The table lists gap between filled and empty levels and maximum shift of a host atom for 13 point defects in crystals that contain yttrium, all calculated with r2SCAN in the unnamed code.

<table>
<tr><th>crystal</th><th>crystal structure</th><th>defect</th><th>gap between filled and empty levels (eV)</th><th>max. shift of a host atom (Å)</th></tr>
<tr><td>LaYTa2O8</td><td>C2</td><td>La interstitial, cell of 25 atoms</td><td>0.000</td><td>0.4</td></tr>
<tr><td>LaY3O6</td><td>P3m1</td><td>La-on-Y antisite (site 3 of 3), cell of 30 atoms</td><td>4.554</td><td>0.1</td></tr>
<tr><td>YScInN3</td><td>P3m1</td><td>N vacancy (site 4 of 6), cell of 35 atoms</td><td>0.000</td><td>0.1</td></tr>
<tr><td>YAlO3</td><td>Imma</td><td>Y vacancy, cell of 39 atoms</td><td>0.045</td><td>0.2</td></tr>
<tr><td>YPtBi</td><td>half-Heusler</td><td>Bi interstitial, cell of 25 atoms</td><td>0.000</td><td>0.2</td></tr>
<tr><td>YTaSi2O8</td><td>I-4m2</td><td>O vacancy (site 1 of 2), cell of 35 atoms</td><td>2.050</td><td>0.2</td></tr>
<tr><td>YAlGa4N6</td><td>Cm</td><td>Al interstitial, cell of 37 atoms</td><td>0.000</td><td>0.4</td></tr>
<tr><td>YScSi2O7</td><td>C2/m</td><td>Si interstitial, cell of 45 atoms</td><td>1.689</td><td>0.9</td></tr>
<tr><td>YGa2N3</td><td>P3m1</td><td>N interstitial, cell of 25 atoms</td><td>0.497</td><td>0.4</td></tr>
<tr><td>YAlIn2O6</td><td>R3</td><td>In-on-Y antisite, cell of 40 atoms</td><td>2.958</td><td>0.1</td></tr>
<tr><td>Y4Bi3Sb</td><td>Pm-3m</td><td>Sb-on-Bi antisite, cell of 32 atoms</td><td>0.000</td><td>0.0</td></tr>
<tr><td>YSc3AlN5</td><td>Cm</td><td>N vacancy (next to 4 Sc and 2 Y), cell of 49 atoms</td><td>0.000</td><td>0.1</td></tr>
<tr><td>YGaIn2N4</td><td>Cm</td><td>Ga-on-Y antisite, cell of 32 atoms</td><td>0.746</td><td>0.2</td></tr>
</table>

Between the maximum shift of a host atom and the gap between filled and empty levels there is no clear connection in this set.